With r2SCAN in the unnamed code, the formation energy, Fermi velocity, basal-plane Drude plasma energy and c-axis product of resistivity and mean free path were calculated for 6 crystals of two elements. The table collects the results.

```
crystal           formation energy (eV/atom)  mean Fermi velocity (×10⁵ m/s)  basal-plane Drude plasma energy (eV)  c-axis product of resistivity and mean free path (×10⁻¹⁶ Ω m²)
Ag3Pd (I4/mmm)                        -0.073                           11.08                                   7.3                                                           9.870
Ta2Ru (I4/mmm)                        -0.331                            3.83                                   6.1                                                          11.720
Ta3W (P4/mmm)                         -0.044                            5.78                                   8.0                                                           6.344
Zr2N (CdI2 type)                      -1.348                            2.69                                   3.9                                                          10.128
Cu3Pt (P-6m2)                         -0.057                            8.75                                   8.0                                                          11.691
CsS2 (I4/mmm)                         -0.698                            1.93                                   1.6                                                          10.891
```

Crystals with a higher basal-plane Drude plasma energy mostly have a higher formation energy as well, though the rule does not hold for every pair. Against this tendency, Zr2N has a higher basal-plane Drude plasma energy than CsS2 (3.9 eV against 1.6 eV) but a lower formation energy (-1.348 eV/atom against -0.698 eV/atom). The highest formation energy in the table belongs to Ta3W, at -0.044 eV/atom, and the lowest to Zr2N, at -1.348 eV/atom.